Crystals that contain oxygen: volume per atom and density

The table below lists volume per atom and density for 14 crystals that contain oxygen, calculated with SevenNet-l3i5+D3(BJ) in SevenNet. Mean atomic masses follow from the formulas alone and are not part of the computed results.

| crystal | volume per atom (Å³) | density (g/cm³) | mean atomic mass (u) |
|---|---|---|---|
| LaCuSeO (P4/nmm) | 17.52 | 7.0 | 74.4 |
| Ta2O5 (Pmmn) | 14.02 | 7.5 | 63.1 |
| ScBiO3 (P3m1) | 13.32 | 7.5 | 60.4 |
| Sr2TaGaO6 (I4/m) | 12.43 | 7.0 | 52.2 |
| GaIn3O6 (R3) | 12.18 | 7.0 | 51.0 |
| SnO2 (CdI2 type) | 13.33 | 6.3 | 50.2 |
| CaSnO2 (P4mm) | 17.59 | 4.5 | 47.7 |
| SrZrO3 (I4/mcm) | 14.13 | 5.3 | 45.4 |
| Y2O3 (R-3c) | 14.69 | 5.1 | 45.2 |
| HfTi3O8 (Cm) | 12.67 | 4.9 | 37.5 |
| KNbO3 (P4mm) | 13.32 | 4.5 | 36.0 |
| AlCuO2 (P6_3/mmc) | 9.96 | 5.1 | 30.6 |
| Sc3GaO6 (R3) | 11.25 | 4.4 | 30.1 |
| AlAsO4 (P3_121) | 13.69 | 3.4 | 27.7 |

The data show that a higher density is usually found alongside a higher mean atomic mass. One departure from this concerns CaSnO2 and AlCuO2. Although the mean atomic mass of CaSnO2 is higher, at 47.7 u against 30.6 u, its density is lower, at 4.5 g/cm³ against 5.1 g/cm³. The volume per atom accounts for the density of CaSnO2 falling below that of AlCuO2 despite its heavier atoms: 17.59 Å³ for CaSnO2, against 9.96 Å³. As density equals mean atomic mass divided by volume per atom, the extra room more than offsets the additional mass.